A survey of energy above the bulk and ionisation energy in sheets that contain magnesium

For 6 sheets that contain magnesium, we collect here the energy above the bulk and ionisation energy as calculated with LDA using CP2K.

```
crystal           form  energy above the bulk (J/m²)  ionisation energy (eV)
Mg2ZnCl6      2 layers                         0.151                   8.198
MgCdCl4   single layer                         0.152                   8.205
MgCl2     single layer                         0.170                   8.852
MgSnO2    single layer                         0.381                   5.492
MgAl2H8       3 layers                         0.449                   7.407
MgH2O2    single layer                         0.701                   4.526
```

There is a general trend for the energy above the bulk to be lower where the ionisation energy is higher. Not every crystal follows this pattern. Compare MgCl2 and Mg2ZnCl6, whose ionisation energy values are 8.852 eV and 8.198 eV, respectively. Although the ionisation energy of MgCl2 is higher, its energy above the bulk (0.170 J/m²) is higher than that of Mg2ZnCl6 (0.151 J/m²).

At one end of the range sits MgCl2, with an ionisation energy of 8.852 eV. At the other end is MgH2O2, with 4.526 eV. On average, the ionisation energy comes to 8.418 eV for the 3 crystals that contain chlorine and to 5.808 eV for the others.